## Table of band gap, volume per atom and density for crystals that contain selenium

This table holds calculated band gap, volume per atom and density for 9 crystals that contain selenium. The method is r2SCAN, and the program is VASP 6.6.1. The column with the mean atomic mass needs no calculation. The formula fixes it.

| crystal | structure | band gap (eV) | mean atomic mass (u) | volume per atom (Å³) | density (g/cm³) |
|---|---|---|---|---|---|
| HfSnSe2S2 | C2 | 1.4 | 86.5 | 31.057 | 4.627 |
| BiSeBr | Pnma | 1.9 | 122.6 | 31.986 | 6.366 |
| GaIn3Se4 | I-42m | 0.2 | 91.3 | 27.239 | 5.563 |
| Cu2HgPbSeS3 | Cm | 0.0 | 88.8 | 23.013 | 6.404 |
| Na6ZnSe4 | P6_3mc | 2.3 | 47.2 | 24.117 | 3.250 |
| Ga4TeSeS2 | Cm | 0.8 | 68.7 | 24.295 | 4.695 |
| ZnCdHg2Se2S2 | Pmm2 | 0.4 | 100.1 | 25.819 | 6.440 |
| Mg6WSeO12 | R-3 | 3.5 | 30.0 | 10.462 | 4.767 |
| ZnCd6HgSe8 | P1 | 0.9 | 98.3 | 28.160 | 5.795 |

Crystals with a larger volume per atom mostly have a higher mean atomic mass too. Compare HfSnSe2S2 and ZnCdHg2Se2S2. The volume per atom of HfSnSe2S2 is larger, 31.057 Å³ against 25.819 Å³, but its mean atomic mass is lower: 86.5 u against 100.1 u. The volume per atom ranges from 10.462 Å³ for Mg6WSeO12 up to 31.986 Å³ for BiSeBr.